## Table of lattice parameter c, volume per atom, band gap and formation energy for crystals of space group I4/mcm that contain tellurium

We calculated the lattice parameter c, volume per atom, band gap and formation energy of 9 crystals of space group I4/mcm that contain tellurium with PBE as implemented in VASP 6.6.1, and the values are collected in the table. Calculations with PBE generally overestimate volumes slightly, so the resulting densities are slightly underestimated.

| crystal | c (Å) | volume per atom (Å³) | band gap (eV) | formation energy (eV/atom) |
|---|---|---|---|---|
| AlAuTe2 | 6.45 | 26.51 | 0.00 | 0.0401 |
| InAuTe2 | 7.42 | 27.12 | 0.00 | 0.1311 |
| GaTe | 6.74 | 28.63 | 0.00 | -0.2330 |
| ZnSnTe2 | 7.38 | 28.74 | 0.00 | 0.0673 |
| LiInTe2 | 7.17 | 29.91 | 0.43 | -0.4869 |
| CdPbTe2 | 7.49 | 30.85 | 0.21 | -0.2941 |
| NaInTe2 | 7.27 | 32.20 | 0.61 | -0.5767 |
| InTlTe2 | 7.32 | 34.71 | 0.58 | -0.3668 |
| KInTe2 | 7.45 | 36.24 | 1.00 | -0.7043 |

- Replacing one element by the next one down its group increased the band gap at every step: LiInTe2 0.43 eV, NaInTe2 0.61 eV, KInTe2 1.00 eV.
- When the crystals were compared pairwise, the one with the higher formation energy usually had the smaller band gap.
- Compared with LiInTe2, InTlTe2 had a higher formation energy (-0.3668 eV/atom against -0.4869 eV/atom) but a larger band gap (0.58 eV against 0.43 eV), contrary to the trend.